## Band gap and formation energy of crystals of space group I-42m

For 19 crystals of space group I-42m, the band gap and formation energy were calculated with PBE in CP2K, and the table gathers the results. Mean atomic masses are fixed by the formula alone and are not outputs of the calculations.

```
crystal      mean atomic mass (u)  band gap (eV)  formation energy (eV/atom)
SrCaHf2O6                   58.07            4.2                     -3.4211
Zr2HfTiO8                   44.73            3.3                     -3.3526
Zr3TiO8                     37.46            3.4                     -3.3151
ZrTi3O8                     30.23            2.5                     -3.0454
LaTiAl2O6                   33.67            0.0                     -2.8902
CaTi2PbO6                   43.90            1.8                     -2.6867
YAl2BiO6                    44.78            2.5                     -2.5755
NaTi2BiO6                   42.37            2.1                     -2.3307
Hf3TiS8                     69.98            0.7                     -1.3153
Zr2HfTiS8                   55.44            0.7                     -1.3144
Ba3Sr3Pb2SO                113.73            0.0                     -1.2289
ZrHf2TiSe8                  93.99            0.3                     -1.0072
BaZrAl2Se6                  75.63            0.0                     -0.9626
LiAg2AsO4                   45.20            0.0                     -0.9164
YAlIn2N4                    50.19            1.1                     -0.6142
ZrAl2PbSe6                  82.62            0.0                     -0.5977
Li3SbTe4                    81.62            0.6                     -0.5635
Li3PTe4                     70.27            0.8                     -0.5035
Li2Cu2WS4                   50.34            0.0                     -0.4490
```

Where the band gap is larger, the formation energy is usually lower. YAlIn2N4 and LaTiAl2O6 do not fit the pattern. The band gap of YAlIn2N4, 1.1 eV, is larger than that of LaTiAl2O6, 0.0 eV, but its formation energy is higher: -0.6142 eV/atom versus -2.8902 eV/atom. Li3PTe4 and Ba3Sr3Pb2SO also go against the trend: Li3PTe4 has the larger band gap, 0.8 eV against 0.0 eV, yet its formation energy is higher than that of Ba3Sr3Pb2SO, -0.5035 eV/atom against -1.2289 eV/atom.